## Lattice parameter a and formation energy for a set of crystals of space group P6_3/mmc that contain carbon

The values of lattice parameter a and formation energy in this table are calculated, not measured. They come from rev-vdW-DF2 runs in VASP for 6 crystals of space group P6_3/mmc that contain carbon. Mean atomic masses are taken from the formulas.

```
crystal,mean atomic mass (u),a (Å),formation energy (eV/atom)
Hf2GaC,109.7,3.2731,-0.827
Zr2GaC,66.0,3.3221,-0.811
Sc2GaC,42.9,3.2877,-0.604
GaMo2C,68.4,3.0544,-0.169
SiC,20.0,3.0968,0.262
SnC,65.4,3.5930,1.285
```

The lattice parameter a ranges from 3.0544 Å for GaMo2C to 3.5930 Å for SnC. Knowing the mean atomic mass of a crystal in this table says little about its lattice parameter a.